**Minimum direct gap, density and effective electron mass of crystals that contain zinc**

Values of minimum direct gap, density and effective electron mass for 8 crystals that contain zinc are given below. They were calculated with the unnamed code at the PBEsol level.

| crystal | structure | minimum direct gap (eV) | density (g/cm³) | electron mass (mₑ) |
|---|---|---|---|---|
| Mg3Zn2S5 | I4/mmm | 1.3 | 3.6 | 0.60 |
| Ca5Zn2O7 | C2/m | 3.3 | 4.2 | 0.40 |
| Mg3Zn2O5 | I4/mmm | 3.1 | 5.0 | 0.27 |
| Sr2ZnAsP | Cmc2_1 | 0.5 | 4.5 | 0.14 |
| MgZn3Te4 | P6_3mc | 1.4 | 5.2 | 0.11 |
| Zn5CdTe5Se | P3m1 | 0.4 | 5.7 | 0.09 |
| Zn2TeSe | I-42d | 1.2 | 5.6 | 0.09 |
| Zn2CdTe3 | P6_3mc | 0.8 | 5.8 | 0.07 |

Crystals with a higher density mostly have a smaller effective electron mass. The tendency does not hold for Mg3Zn2O5 and Sr2ZnAsP. Here Mg3Zn2O5 has the higher density, 5.0 g/cm³ against 4.5 g/cm³, but a larger effective electron mass, 0.27 mₑ against 0.14 mₑ. The density ranges from 3.6 g/cm³ for Mg3Zn2S5 to 5.8 g/cm³ for Zn2CdTe3.